We calculated work function, surface energy and density of states near the Fermi level for 16 films with (110) faces. All values come from PBEsol calculations carried out in CP2K.

```
crystal         crystal structure   film  work function (eV)  surface energy (J/m²)  DOS within 0.2 eV of the Fermi level (states/eV per atom)
TiN(110)                rock salt  8.9 Å               3.140                  2.966                                                       0.38
Hf3C2N(110)                I4/mmm  9.1 Å               3.569                  1.890                                                       0.20
ZrVC2(110)                 P4/mmm  6.7 Å               3.580                  1.288                                                       0.35
LiInCuAu(110)               F-43m  8.8 Å               3.930                  0.931                                                       0.38
TiTa2W2C5(110)             I4/mmm  8.8 Å               3.936                  1.704                                                       0.44
TiNbSi4(110)                 F222  6.2 Å               4.400                  2.715                                                       0.62
MnNi2Sb(110)              Heusler  8.4 Å               4.483                  1.060                                                       0.65
MnZn(110)               CsCl type  6.2 Å               4.583                  1.796                                                       0.86
PtRu2(110)                   C2/m  5.2 Å               4.853                  3.140                                                       1.34
MoC(110)              zinc blende  4.9 Å               4.859                  1.967                                                       0.38
FeRh(110)               CsCl type  8.4 Å               4.952                  2.288                                                       0.76
ZnRu2Si(110)               P4/mmm  6.2 Å               4.954                  2.169                                                       1.03
AlPt(110)               CsCl type  4.3 Å               5.059                  1.414                                                       0.61
Al2CoIr(110)               P4/mmm  8.3 Å               5.120                  2.391                                                       0.59
ZnCuO2(110)                  Pmma  3.9 Å               5.198                  0.442                                                       1.15
Pt(110)                       fcc  9.7 Å               5.400                  2.390                                                       1.79
```

Within this set, there is no evident tendency linking surface energy with density of states near the Fermi level. The highest surface energy in the table belongs to PtRu2(110) (3.140 J/m²), the lowest to ZnCuO2(110) (0.442 J/m²).